Calculated minimum direct gap, ionisation energy and electron affinity of films that contain selenium

For 9 films that contain selenium, the minimum direct gap, ionisation energy and electron affinity were calculated with PBE using Quantum ESPRESSO 7.5, and the results are gathered in the following table. The geometries were not relaxed anew here, but taken from an earlier relaxation with PBEsol.

| crystal | crystal structure | film | minimum direct gap (eV) | ionisation energy (eV) | electron affinity (eV) |
|---|---|---|---|---|---|
| Mg2SeS(11-20) | R-3m | 3.8 Å | 1.936 | 5.3 | 3.41 |
| Sc2GeTe3Se(010) | Imm2 | 8.7 Å | 0.683 | 4.4 | 4.15 |
| CdSe(10-10) | wurtzite | 11.2 Å | 1.174 | 5.6 | 4.46 |
| BaSeO3(100) | P2_1/m | 8.9 Å | 4.038 | 5.0 | 0.95 |
| Ti2SeO3(101) | – | 10 Å, Se at the surface | 0.959 | 6.3 | 5.43 |
| Pb5Te2Se3(110) | C2/m | 8.3 Å | 0.939 | 4.6 | 3.71 |
| Sn3Se2O4(001) | – | 8 Å, Se at the surface | 0.668 | 5.9 | 5.23 |
| Pb3SeS2(10-10) | P-3m1 | 14.6 Å | 0.767 | 4.7 | 3.94 |
| Hf2SeO3(100) | – | 10 Å, Se at the surface | 0.854 | 5.6 | 4.75 |

The highest ionisation energy in the table is found for Ti2SeO3(101), namely 6.3 eV, and the lowest for Sc2GeTe3Se(010), namely 4.4 eV. Looking across the table, the ionisation energy is mostly higher where the electron affinity is larger, even if this does not hold for every pair of crystals. An exception can be seen in Sc2GeTe3Se(010) compared with Mg2SeS(11-20), since Sc2GeTe3Se(010) has a larger electron affinity (4.15 eV as opposed to 3.41 eV) but a lower ionisation energy (4.4 eV as opposed to 5.3 eV). The comparison of Pb5Te2Se3(110) with BaSeO3(100) gives a further exception. Here the larger electron affinity belongs to Pb5Te2Se3(110) (3.71 eV, against 0.95 eV for BaSeO3(100)), while the ionisation energy of Pb5Te2Se3(110), at 4.6 eV, is lower than the 5.0 eV found for BaSeO3(100). The mean ionisation energy is 5.7 eV among the 4 crystals that contain oxygen and 4.9 eV among those that do not.